## Crystals of space group C2/m: longitudinal speed of sound, Debye temperature and Young's modulus

For this exercise we computed the longitudinal speed of sound, Debye temperature and Young's modulus of 11 crystals of space group C2/m with MACE-MPA-0, using MACE, and collected the results in the following table.

| crystal | longitudinal speed of sound (km/s) | elastic Debye temperature (K) | Young's modulus (GPa) |
|---|---|---|---|
| ScAlO3 | 8.82 | 711 | 207.9 |
| Co3Ir2Si10 | 5.95 | 357 | 120.9 |
| Sr2RuSnO6 | 5.75 | 390 | 126.1 |
| Co5NiIr2 | 5.68 | 462 | 328.9 |
| Ni12PdPt2 | 5.48 | 414 | 235.2 |
| Co3Pt2 | 5.07 | 376 | 266.5 |
| KHf2TiO6 | 4.75 | 325 | 90.8 |
| Li2TaBiN4 | 4.72 | 380 | 140.2 |
| Ta2S5 | 3.54 | 199 | 37.0 |
| K2TlBi3S6 | 3.42 | 210 | 51.1 |
| CuAu5Sn6 | 3.01 | 148 | 46.3 |

Crystals with a higher Young's modulus tend to have a higher Debye temperature as well. Not every pair follows the trend. Compare Co3Pt2 and ScAlO3: the Young's modulus is 266.5 GPa for Co3Pt2 and 207.9 GPa for ScAlO3, while the Debye temperature is 376 K and 711 K, so here the Debye temperature is lower for the crystal whose Young's modulus is higher. Averaged over the 3 crystals that contain cobalt, the Young's modulus comes to 238.8 GPa, compared with 116.8 GPa for the rest of the table. The calculations cannot tell us whether each of these crystals can be made, and a few of them exist only on paper.